Distance to the site's neighbours and maximum atomic spin moment of carbon-doped crystals

For 12 carbon-doped crystals we calculated the distance to the site's neighbours and maximum atomic spin moment with PBE, running VASP 6.6.1, and the results are summarised below.

<table>
<tr><th>crystal</th><th>crystal structure</th><th>defect</th><th>mean distance to neighbours (Å)</th><th>max. spin moment of an atom (μB)</th></tr>
<tr><td>AlIn2N3</td><td>P3m1</td><td>C-doped, cell of 36 atoms</td><td>2.138</td><td>0.22</td></tr>
<tr><td>TaNO</td><td>P2_1/c</td><td>C-doped, cell of 24 atoms</td><td>2.155</td><td>0.23</td></tr>
<tr><td>AlN</td><td>P6_3/mmc</td><td>C-doped, cell of 32 atoms</td><td>2.024</td><td>0.23</td></tr>
<tr><td>Ga5InN6</td><td>Cm</td><td>C-doped, cell of 36 atoms</td><td>2.058</td><td>0.25</td></tr>
<tr><td>Li16Nb2N8O</td><td>R-3</td><td>C-doped, cell of 27 atoms</td><td>2.184</td><td>0.28</td></tr>
<tr><td>Ta3Al3N8</td><td>R-3m</td><td>C-doped, cell of 28 atoms</td><td>2.112</td><td>0.31</td></tr>
<tr><td>Mg2SiSnN4</td><td>I-4</td><td>C-doped, cell of 32 atoms</td><td>1.854</td><td>0.34</td></tr>
<tr><td>Ge2SiN4</td><td>I-42d</td><td>C-doped, cell of 28 atoms</td><td>1.889</td><td>0.36</td></tr>
<tr><td>NaH2N</td><td>Fddd</td><td>C-doped, cell of 32 atoms</td><td>1.120</td><td>0.40</td></tr>
<tr><td>SiGe3N4O2</td><td>P1</td><td>C-doped, cell of 30 atoms</td><td>1.883</td><td>0.40</td></tr>
<tr><td>Fe3N</td><td>P6_322</td><td>C-doped, cell of 24 atoms</td><td>1.915</td><td>2.10</td></tr>
<tr><td>MnB2</td><td>P6/mmm</td><td>C-doped, cell of 24 atoms</td><td>1.641</td><td>2.38</td></tr>
</table>

The distance to the site's neighbours generally runs against the maximum atomic spin moment: where one is larger, the other is usually smaller. Not every pair fits. C-doped Fe3N has a maximum atomic spin moment of 2.10 μB and C-doped Mg2SiSnN4 one of 0.34 μB, yet the distance to the site's neighbours of C-doped Fe3N (1.915 Å) is larger than that of C-doped Mg2SiSnN4 (1.854 Å). The distance to the site's neighbours ranges from 1.120 Å for C-doped NaH2N to 2.184 Å for C-doped Li16Nb2N8O.